## Mean nearest-neighbour distance, minimum optical phonon frequency and static permittivity for crystals that contain arsenic

For 7 crystals that contain arsenic, the mean nearest-neighbour distance, minimum optical phonon frequency and static permittivity were calculated in the unnamed plane-wave code at the r2SCAN+D3(BJ) level and are listed in the table.

```
crystal,structure,mean nearest-neighbour distance (Å),min. optical phonon at Γ (cm⁻¹),static relative permittivity
SnAs2H22C16Br6F2,P-1,1.385,21,4.3
Al3AsP2,P3m1,2.375,83,9.7
AlAs,wurtzite,2.445,75,10.1
CaBiAsO6,P312,1.935,104,11.1
BaBiAsO6,P312,1.973,94,11.4
Ga3AsP2,P3m1,2.363,66,11.8
MgAs2O6,C2/m,1.718,100,17.0
```

AlAs has the largest mean nearest-neighbour distance, at 2.445 Å. SnAs2H22C16Br6F2 has the smallest, at 1.385 Å. No clear trend connects the minimum optical phonon frequency with the mean nearest-neighbour distance here.